## A table of change in volume per atom and substitution energy for point defects in crystals that contain gallium

For this table we took 11 point defects in crystals that contain gallium and ran SevenNet-l3i5+D3(BJ) calculations in SevenNet to get their change in volume per atom and substitution energy.

\begin{tabular}{lrrrr}
\hline
crystal & crystal structure & defect & change in volume (\%) & substitution energy (eV) \\
\hline
Ga2InN3 & P6\_3mc & Al-doped, cell of 36 atoms & -0.50 & -1.7 \\
GaN & zinc blende & O-doped, cell of 32 atoms & 0.37 & -1.5 \\
Ga3InS4 & P3m1 & Cl-doped, cell of 32 atoms & 0.07 & -0.6 \\
YGa2InN4 & I-4 & Hf-doped, cell of 32 atoms & -1.11 & -0.2 \\
Ga4Te2SeS & P3m1 & Cl-doped, cell of 32 atoms & 1.59 & -0.2 \\
Al2Ga2InSb5 & R3m & Sn-doped, cell of 40 atoms & -0.10 & 0.2 \\
GaCuSe2 & I-42d & V-doped, cell of 32 atoms & -0.28 & 0.9 \\
Al2GaInN4 & Cm & Si-doped, cell of 32 atoms & -0.51 & 0.9 \\
Ga3P2N & P3m1 & C-doped, cell of 24 atoms & -0.50 & 1.4 \\
GaIn3Se3S & P3m1 & P-doped, cell of 32 atoms & 0.62 & 1.8 \\
Al2GaF9 & Cmmm & O-doped, cell of 24 atoms & 0.87 & 3.7 \\
\hline
\end{tabular}

Of all the crystals, Cl-doped Ga4Te2SeS had the largest change in volume per atom, 1.59 %, and Hf-doped YGa2InN4 had the smallest change in volume per atom, -1.11 %. We looked for a link between substitution energy and change in volume per atom and, for these crystals, did not find a clear one. The 3 crystals that contain sulfur had a mean change in volume per atom of 0.76 %, compared with -0.22 % for the others. All defects were taken as neutral, with energies referred to atoms exchanged with the pure elements.